### Computed maximum zone-centre phonon frequency without LO shift and density of states near the Fermi level for crystals of two elements

The table lists the maximum zone-centre phonon frequency without LO shift and density of states near the Fermi level of 15 crystals of two elements, all calculated with AM05 in SIESTA.

```
crystal              max. phonon at Γ, no LO shift (cm⁻¹)  DOS within 0.2 eV of the Fermi level (states/eV per atom)
ScNi2 (cubic Laves)                                   378                                                        0.7
AlRh2 (I4/mmm)                                        356                                                        1.2
In2O (Pn-3m)                                          319                                                        0.5
AlGa4 (P4/nbm)                                        285                                                        0.4
RuSi2 (fluorite)                                      280                                                        0.7
NaGa4 (I4/mmm)                                        257                                                        0.2
NiRu2 (P-3m1)                                         254                                                        1.4
TaMo (CsCl type)                                      230                                                        0.6
YSe (rock salt)                                       212                                                        0.5
NiBi (NiAs type)                                      206                                                        0.7
MnSe (zinc blende)                                    204                                                        0.3
Zr3Ag (Cu3Au type)                                    201                                                        1.3
MgIn (CsCl type)                                      185                                                        0.4
LaIn3 (Cu3Au type)                                    141                                                        0.5
LaBi3 (Cu3Au type)                                    103                                                        0.6
```

Among these crystals, NiRu2 has the highest density of states near the Fermi level, at 1.4 states/eV per atom, while NaGa4 has the lowest, at 0.2 states/eV per atom. Across this set, the maximum zone-centre phonon frequency without LO shift does not follow the density of states near the Fermi level in any clear way. Of the entries, 3 contain nickel, and their mean density of states near the Fermi level is 0.9 states/eV per atom, compared with 0.6 states/eV per atom for the remaining crystals.